## Calculated defect formation energy and maximum gap near the Fermi level for zinc vacancies

Each row is one of 9 zinc vacancies. The columns give defect formation energy and maximum gap near the Fermi level. Every value was calculated with PBE, using GPAW 26.7.0.

| crystal | crystal structure | defect | defect formation energy (eV) | max. gap near the Fermi level (eV) |
|---|---|---|---|---|
| Mg3Zn4O7 | R3m | Zn vacancy (site 2 of 4), cell of 41 atoms | 5.4 | 1.329 |
| ZnTe | wurtzite | Zn vacancy, cell of 35 atoms | 2.3 | 1.165 |
| MgZn3O4 | P-43m | Zn vacancy, cell of 31 atoms | 5.6 | 1.439 |
| Zn3TeSeS | P3m1 | Zn vacancy (next to 4 Te), cell of 35 atoms | 1.5 | 0.293 |
| ZnCdTe2 | R3m | Zn vacancy, cell of 27 atoms | 2.4 | 0.901 |
| ZnCo2S4 | spinel | Zn vacancy, cell of 27 atoms | 2.1 | 0.450 |
| Zn2TeSe | P3m1 | Zn vacancy (next to 4 Se), cell of 31 atoms | 2.7 | 0.963 |
| MgZn2O3 | Cmc2_1 | Zn vacancy (site 2 of 2), cell of 23 atoms | 5.5 | 1.621 |
| ZnCd2Se2S | Imm2 | Zn vacancy, cell of 29 atoms | 3.5 | 0.934 |

Sorting by defect formation energy roughly sorts by maximum gap near the Fermi level too. The crystals with a higher defect formation energy mostly show a larger maximum gap near the Fermi level. Not every pair fits. For the Zn vacancy in ZnCd2Se2S, the defect formation energy is 3.5 eV, higher than the 2.3 eV of the Zn vacancy in ZnTe. Its maximum gap near the Fermi level of 0.934 eV is smaller than the 1.165 eV of the Zn vacancy in ZnTe. No crystal here exceeds the Zn vacancy in MgZn3O4 in defect formation energy, at 5.6 eV. None falls below the Zn vacancy in Zn3TeSeS, at 1.5 eV.

Defects are treated as neutral. The reference for exchanged atoms is the pure elements.